Defect formation energy, outward shift of the neighbours and density of states near the Fermi level in point defects in crystals that contain zirconium

For 9 point defects in crystals that contain zirconium I give here the defect formation energy, outward shift of the neighbours and density of states near the Fermi level. The values come from my own calculations with PBE, run in GPAW.

```json
[
  {"crystal": "ZrB2", "crystal structure": "P6/mmm", "defect": "B vacancy, cell of 23 atoms", "defect formation energy (eV)": 3.8, "mean outward shift of neighbours (Å)": 0.07, "DOS within 0.4 eV of the Fermi level (states/eV per atom)": 0.3},
  {"crystal": "ZrN", "crystal structure": "rock salt", "defect": "Zr vacancy, cell of 31 atoms", "defect formation energy (eV)": 3.0, "mean outward shift of neighbours (Å)": 0.07, "DOS within 0.4 eV of the Fermi level (states/eV per atom)": 0.3},
  {"crystal": "ZrOs", "crystal structure": "CsCl type", "defect": "Zr-on-Os antisite, cell of 32 atoms", "defect formation energy (eV)": 0.9, "mean outward shift of neighbours (Å)": 0.05, "DOS within 0.4 eV of the Fermi level (states/eV per atom)": 0.4},
  {"crystal": "Zr3CN2", "crystal structure": "I4/mmm", "defect": "N-on-C antisite, cell of 30 atoms", "defect formation energy (eV)": -1.5, "mean outward shift of neighbours (Å)": 0.01, "DOS within 0.4 eV of the Fermi level (states/eV per atom)": 0.3},
  {"crystal": "ZrHfGe2S2", "crystal structure": "P4mm", "defect": "Zr vacancy, cell of 23 atoms", "defect formation energy (eV)": 3.4, "mean outward shift of neighbours (Å)": 0.00, "DOS within 0.4 eV of the Fermi level (states/eV per atom)": 0.2},
  {"crystal": "ZrHfMo4", "crystal structure": "F-43m", "defect": "Mo-on-Hf antisite, cell of 24 atoms", "defect formation energy (eV)": 1.7, "mean outward shift of neighbours (Å)": -0.01, "DOS within 0.4 eV of the Fermi level (states/eV per atom)": 0.7},
  {"crystal": "Zr2Al3In3", "crystal structure": "P-4m2", "defect": "Al vacancy (next to 4 Al, 4 In and 4 Zr), cell of 31 atoms", "defect formation energy (eV)": 0.2, "mean outward shift of neighbours (Å)": -0.03, "DOS within 0.4 eV of the Fermi level (states/eV per atom)": 0.4},
  {"crystal": "MgZrCu2C2", "crystal structure": "P4/mmm", "defect": "C vacancy, cell of 23 atoms", "defect formation energy (eV)": -0.4, "mean outward shift of neighbours (Å)": -0.09, "DOS within 0.4 eV of the Fermi level (states/eV per atom)": 0.5},
  {"crystal": "ZrMo2", "crystal structure": "cubic Laves", "defect": "Mo vacancy, cell of 23 atoms", "defect formation energy (eV)": 3.3, "mean outward shift of neighbours (Å)": -0.10, "DOS within 0.4 eV of the Fermi level (states/eV per atom)": 0.9}
]
```

A higher density of states near the Fermi level mostly goes with a smaller outward shift of the neighbours in this table. The outward shift of the neighbours of the B vacancy in ZrB2 is larger than that of the Zr vacancy in ZrHfGe2S2 (0.07 Å against 0.00 Å), even though the B vacancy in ZrB2 has the higher density of states near the Fermi level (0.3 states/eV per atom against 0.2 states/eV per atom).

All defects here are neutral. Their energies refer to atoms exchanged with the pure elements.